**Product of resistivity and mean free path and Drude plasma energy for elemental crystals, as calculated**

The following table holds 13 elemental crystals. For each of them the product of resistivity and mean free path and Drude plasma energy were calculated with LDA, and the program used was FLEUR. We did not relax the structures with the same method: that step had already been done with PBE.

```
crystal,structure,resistivity × mean free path (×10⁻¹⁶ Ω m²),Drude plasma energy (eV)
Ir,fcc,3.7,10.431
Ag,hcp,8.6,8.890
Sn,fcc,6.7,10.478
Al,fcc,4.9,12.634
Ca,fcc,11.6,4.065
Sn,I4/mmm,6.5,10.665
In,I4/mmm,7.6,9.894
Pb,fcc,8.6,8.850
Cd,hcp,12.0,7.749
Hf,hcp,13.7,4.138
Rh,fcc,3.3,9.872
Ag,fcc,8.7,8.956
W,bcc,8.0,7.662
```

If we compare two crystals, the one with the larger product of resistivity and mean free path will in most cases have the lower Drude plasma energy. One exception: Sn (fcc) has a larger product of resistivity and mean free path than Rh (6.7 ×10⁻¹⁶ Ω m² against 3.3 ×10⁻¹⁶ Ω m²), while its Drude plasma energy is higher (10.478 eV against 9.872 eV). Ag (fcc) and W also go against the tendency. Although Ag (fcc) has the larger product of resistivity and mean free path (8.7 ×10⁻¹⁶ Ω m² compared with 8.0 ×10⁻¹⁶ Ω m²), its Drude plasma energy (8.956 eV) is higher than that of W (7.662 eV). The Drude plasma energy is highest for Al, at 12.634 eV, and lowest for Ca, at 4.065 eV.